Crystals that contain germanium: band gaps

Using RPBE+D3 in GPAW 26.7.0, the band gaps were calculated for 8 crystals that contain germanium, and the results are tabulated below. The crystal structures had been relaxed beforehand with PBEsol. The mean atomic mass column follows directly from each formula and was not calculated.

```
crystal,structure,band gap (eV),mean atomic mass (u)
Si3GeO8,C2/m,3.97,24
Mg2SiGeO6,Cc,3.56,25
GeCO4,P2_1,3.70,25
SiGeO4,C2,4.31,27
Si2GeSnO8,Cmm2,2.55,31
Ge3N4,P6_3/m,2.23,39
Ge2SnO6,C222,2.71,40
GeSnO2,P2_1/m,0.26,56
```

Where the band gap is larger, the mean atomic mass is mostly lower. Compare SiGeO4 with Mg2SiGeO6: the band gap is 4.31 eV against 3.56 eV, so larger for SiGeO4, while the mean atomic mass of SiGeO4 is higher, 27 u against 25 u. The mean band gap is 1.84 eV over the 3 crystals that contain tin and 3.55 eV over the remainder.

Band gaps calculated with RPBE+D3 are usually smaller than measured ones.